CP2K 2026.2 was used to calculate formation energy and mean nearest-neighbour distance at the rev-vdW-DF2 level for 7 crystals of three elements, and the table reports the values obtained.

| crystal | structure | formation energy (eV/atom) | mean nearest-neighbour distance (Å) |
|---|---|---|---|
| SrCaCl4 | R-3m | −2.67 | 2.92 |
| Ba2AlPd2 | Fdd2 | −0.60 | 2.87 |
| Hf2TeSe3 | P-3m1 | −1.24 | 2.72 |
| Sc3GaSi | Pm-3m | −0.17 | 2.68 |
| SnSeS | C2/m | −0.38 | 2.67 |
| PdPtSi2 | Pmn2_1 | −0.56 | 2.45 |
| SiSnC2 | Pmm2 | 0.77 | 1.87 |

In general, where the mean nearest-neighbour distance is larger, the formation energy is lower. The tendency does not hold for Sc3GaSi compared with PdPtSi2. Although the mean nearest-neighbour distance of Sc3GaSi is larger (2.68 Å against 2.45 Å), its formation energy, −0.17 eV/atom, is higher than the −0.56 eV/atom of PdPtSi2. Averaged over the 3 crystals that contain silicon, the formation energy is 0.01 eV/atom. Averaged over the rest, it is −1.22 eV/atom.